# Calculated density and effective electron mass for crystals of space group C2

Here are 8 crystals of space group C2, and for each one we've got the density and effective electron mass, computed with PBEsol using GPAW 26.7.0.

| crystal | density (g/cm³) | electron mass (mₑ) |
|---|---|---|
| Ga2Au2TeS3 | 6.82 | 0.14 |
| CdPb2Te3 | 7.71 | 0.21 |
| SiGe2S6 | 3.06 | 0.51 |
| GePb2O6 | 8.19 | 0.18 |
| SiO2 | 1.91 | 0.58 |
| YInSi2O7 | 4.50 | 0.46 |
| SiSnSe4 | 4.19 | 0.36 |
| KCrAs2S7 | 2.84 | 0.38 |

Density and effective electron mass mostly pull in opposite directions in this table. CdPb2Te3 and Ga2Au2TeS3 don't follow the trend. The density of CdPb2Te3 is 7.71 g/cm³, that of Ga2Au2TeS3 6.82 g/cm³, yet CdPb2Te3 has the larger effective electron mass: 0.21 mₑ against 0.14 mₑ. If you split off the 4 crystals that contain silicon, their average density is 3.42 g/cm³, compared with 6.39 g/cm³ for the others.